Values of maximum atomic spin moments were computed with LDA in VASP for 9 crystals that contain germanium. They are listed below. The geometries were taken from earlier relaxations with r2SCAN. The mean atomic mass is not a result of the calculations. It follows directly from the chemical formula.

\begin{tabular}{lrr}
\hline
crystal & max. spin moment of an atom (μB) & mean atomic mass (u) \\
\hline
FeCoRuGe (F-43m) & 2.721 & 72 \\
Co4NiGe (P-6m2) & 1.383 & 61 \\
Sc2Zn4FeGe2 (I4/mmm) & 1.977 & 61 \\
Mn2AlCo4Ge (P4/mmm) & 2.726 & 56 \\
FeCo3Ge (Cmcm) & 2.627 & 61 \\
MnGeO3 (R-3) & 4.333 & 35 \\
CrGeO3 (R-3) & 2.262 & 35 \\
V2Co4Si3Ge (Amm2) & 0.001 & 49 \\
FeCoRuGe (P3m1) & 2.732 & 72 \\
\hline
\end{tabular}

- A clear trend of the mean atomic mass with the maximum atomic spin moment is not found for these crystals.
- The largest maximum atomic spin moment in the table is that of MnGeO3, 4.333 μB, and the smallest is that of V2Co4Si3Ge, 0.001 μB.
- For Mn2AlCo4Ge and FeCoRuGe (P3m1), the maximum atomic spin moment is nearly the same (2.726 μB, 2.732 μB), whereas the mean atomic mass is 56 u for Mn2AlCo4Ge and 72 u for FeCoRuGe (P3m1).